Change in volume per atom and distance to the site's neighbours, computed for point defects in crystals that contain cadmium

Below you'll find the change in volume per atom and distance to the site's neighbours of 9 point defects in crystals that contain cadmium. Everything was calculated in SevenNet 0.13.0 at the SevenNet-0 level.

| crystal | crystal structure | defect | change in volume (%) | mean distance to neighbours (Å) |
|---|---|---|---|---|
| Mg2Zn2CdO5 | Cm | 25% Y | 5.8 | 2.17 |
| CdZnS2 | P3m1 | Ga-doped, cell of 36 atoms | −1.2 | 2.34 |
| CdO | rock salt | Bi-doped, cell of 32 atoms | 1.7 | 2.42 |
| CdS | wurtzite | In-doped, −0.8% biaxial strain in the (0001) plane, cell of 36 atoms | 0.1 | 2.52 |
| Cd3Hg4Te7 | R3m | 14.3% P | −4.0 | 2.64 |
| Cd2SeS | P-4m2 | Cl-doped, cell of 32 atoms | 0.0 | 2.84 |
| CdSe | wurtzite | 25% I | 7.7 | 3.03 |
| Cd3TeSeS | P3m1 | 16.7% I | 2.6 | 3.06 |
| Sc6InCd | P-6m2 | Al-doped, cell of 48 atoms | −0.6 | 3.18 |

- Between distance to the site's neighbours and change in volume per atom there's no clear relation in this table.
- If you only looked at distance to the site's neighbours, you'd call CdSe with 25% I (3.03 Å) and Cd3TeSeS with 16.7% I (3.06 Å) alike. Their change in volume per atom of 7.7 % and 2.6 % says otherwise.
- Averaged over the 3 crystals that contain selenium, change in volume per atom comes to 3.4 %. For all the others it's 0.3 %.